For this report I calculated the density, density of states near the Fermi level, mean nearest-neighbour distance and formation energy of 11 crystals of two elements, using r2SCAN in GPAW, and the results are gathered in the table below.

| crystal | structure | density (g/cm³) | DOS within 0.2 eV of the Fermi level (states/eV per atom) | mean nearest-neighbour distance (Å) | formation energy (eV/atom) |
|---|---|---|---|---|---|
| KS | P6_3/mmc | 1.46 | 3.329 | 3.136 | -0.338 |
| Si7Ge | R3 | 3.01 | 0.055 | 2.359 | 0.200 |
| Be2Ge | antifluorite | 3.88 | 0.077 | 2.327 | 0.234 |
| TiSi | Pnma | 4.27 | 0.276 | 2.478 | -0.799 |
| CoSi | rock salt | 5.77 | 0.669 | 2.322 | 0.317 |
| Cu2Sn3 | P6_3/mmc | 7.77 | 0.380 | 2.650 | 0.066 |
| Cd7Sn | P4/mmm | 8.43 | 0.352 | 3.112 | 0.065 |
| Nb3Ge | Cu3Au type | 8.54 | 0.848 | 2.891 | -0.248 |
| LaBi3 | Cu3Au type | 10.11 | 0.536 | 3.542 | -0.609 |
| InAu2 | C2/m | 14.46 | 0.253 | 2.792 | -0.151 |
| WN | rock salt | 16.16 | 0.642 | 2.166 | 0.308 |

The mean nearest-neighbour distance ranges from 2.166 Å for WN up to 3.542 Å for LaBi3. In most cases a higher formation energy goes with a smaller mean nearest-neighbour distance. Cd7Sn goes against this. Its formation energy is higher than that of TiSi (0.065 eV/atom against -0.799 eV/atom), yet its mean nearest-neighbour distance is larger (3.112 Å against 2.478 Å).